**Films with (11-20) faces and their ionisation energy, mean nearest-neighbour distance and minimum direct gap**

The table below lists the ionisation energy, mean nearest-neighbour distance and minimum direct gap of 14 films with (11-20) faces, calculated with PBE in SIESTA.

\begin{tabular}{lrrrrr}
\hline
crystal & crystal structure & film & ionisation energy (eV) & mean nearest-neighbour distance (Å) & minimum direct gap (eV) \\
\hline
CaMg2Bi2(11-20) & – & 10 Å, Bi at the surface & 3.9 & 3.0009 & 0.72 \\
NaBeAs(11-20) & P6\_3/mmc & 3.8 Å & 4.0 & 2.3360 & 1.87 \\
LaYCu2O4(11-20) & – & 8 Å, Y at the surface & 4.3 & 1.9355 & 2.37 \\
In3SbP2(11-20) & P3m1 & 8.7 Å & 4.8 & 2.6292 & 0.98 \\
AlGaSbAs(11-20) & P3m1 & 6.3 Å & 5.0 & 2.5418 & 0.99 \\
Ga2AsN(11-20) & P3m1 & 5.4 Å & 5.0 & 2.0755 & 0.95 \\
LaInCu2O4(11-20) & – & 8 Å, In at the surface & 5.1 & 1.9445 & 1.28 \\
In2AsP(11-20) & R3m & 4.3 Å & 5.1 & 2.5723 & 1.90 \\
Cd2PCl(11-20) & P3m1 & 6.4 Å & 5.2 & 2.5268 & 1.30 \\
AlGaAsN(11-20) & P3m1 & 3.6 Å & 5.3 & 1.9885 & 2.23 \\
LaAlCu2O4(11-20) & – & 8 Å, Al at the surface & 5.4 & 1.9377 & 2.14 \\
CuAgBr2(11-20) & R3m & 6.3 Å & 5.5 & 2.4855 & 1.92 \\
Zn2SeS(11-20) & R3m & 7.9 Å & 6.0 & 2.3667 & 2.30 \\
BeO(11-20) & wurtzite & 10.8 Å & 7.8 & 1.6175 & 6.45 \\
\hline
\end{tabular}

On the whole, the minimum direct gap runs against the mean nearest-neighbour distance, with a larger mean nearest-neighbour distance usually accompanied by a smaller minimum direct gap. This does not hold for In2AsP(11-20) and Ga2AsN(11-20). The mean nearest-neighbour distance of In2AsP(11-20) is larger (2.5723 Å against 2.0755 Å), while its minimum direct gap is larger (1.90 eV against 0.95 eV). Among these crystals, the largest minimum direct gap belongs to BeO(11-20), at 6.45 eV, and the smallest to CaMg2Bi2(11-20), at 0.72 eV. Averaged over the 4 crystals that contain oxygen, the minimum direct gap is 3.06 eV, compared with 1.52 eV for the rest.